The table below lists bulk modulus, lattice parameter c and lattice parameter b for 7 crystals of space group Immm that contain boron. These are calculated values, obtained with MACE-MPA-0 using MACE 0.3.16.

| crystal | bulk modulus (GPa) | c (Å) | b (Å) |
|---|---|---|---|
| ReB4 | 295.17 | 5.7188 | 4.9806 |
| MoB4 | 272.90 | 5.7739 | 5.0304 |
| VCrB4 | 269.29 | 5.9857 | 5.1196 |
| WB4 | 262.72 | 5.7408 | 5.0197 |
| LuTiB4 | 242.49 | 7.0652 | 5.4006 |
| ZrVB4 | 235.43 | 6.6810 | 5.3231 |
| YScB4 | 183.07 | 7.4254 | 5.5365 |

ReB4 has the highest bulk modulus, at 295.17 GPa, while YScB4 has the lowest, at 183.07 GPa. If you compare lattice parameters b and bulk moduli, the crystals with the larger lattice parameters b mostly have the lower bulk moduli. An example that does not fit is MoB4 against WB4: 5.0304 Å against 5.0197 Å in lattice parameter b, but 272.90 GPa against 262.72 GPa in bulk modulus, so the bulk modulus of MoB4 is higher.